Point defects in crystals that contain silicon, outward shift of the neighbours and maximum shift of a host atom

Here are 14 point defects in crystals that contain silicon. Their outward shift of the neighbours and maximum shift of a host atom were calculated with MACE-MPA-0+D3(BJ) in MACE.

| crystal | crystal structure | defect | mean outward shift of neighbours (Å) | max. shift of a host atom (Å) |
|---|---|---|---|---|
| Mg4Si2GeSnN8 | P1 | Mg-on-Si antisite (site 2 of 2), cell of 32 atoms | 0.2 | 0.27 |
| Sc2Si2O7 | C2/m | Sc-on-Si antisite, cell of 33 atoms | 0.3 | 0.41 |
| Mg2SiGeO6 | R3 | Ge vacancy, cell of 39 atoms | 0.1 | 0.29 |
| Fe4Si3Ge | R3 | Fe-on-Si antisite, cell of 32 atoms | 0.0 | 0.10 |
| SiO2 | rutile | Si vacancy, cell of 47 atoms | 0.1 | 0.14 |
| Si4SnC5 | P3m1 | Si vacancy (site 3 of 4), cell of 29 atoms | 0.3 | 0.34 |
| SiGeO4 | Cmmm | Si vacancy, cell of 23 atoms | 0.1 | 0.16 |
| Cs2SiF6 | Fm-3m | F vacancy, cell of 35 atoms | 0.2 | 0.18 |
| SrCaSi | Pnma | Ca-on-Sr antisite, cell of 24 atoms | 0.0 | 0.06 |
| Si5P6O25 | R-3 | O vacancy (site 3 of 5), cell of 35 atoms | -0.4 | 0.42 |
| SiSnC2 | P3m1 | C vacancy (next to 4 Si), cell of 31 atoms | -0.1 | 0.26 |
| Na4SiGeO6 | Cm | O vacancy (site 3 of 8), cell of 23 atoms | -0.3 | 0.41 |
| SiC | P6_3mc | C vacancy (site 2 of 2), −0.75% biaxial strain in the (0001) plane, cell of 31 atoms | -0.1 | 0.08 |
| Ba3Si6N4O9 | P3 | O vacancy (site 1 of 3), cell of 43 atoms | -0.2 | 0.41 |

Here the maximum shift of a host atom and the outward shift of the neighbours look unrelated. Split the table: the 7 crystals that contain oxygen average 0.32 Å in maximum shift of a host atom, the others 0.18 Å. At 0.42 Å, the maximum shift of a host atom of the O vacancy in Si5P6O25 is the largest here. The maximum shift of a host atom of the Ca-on-Sr antisite in SrCaSi, 0.06 Å, is the smallest.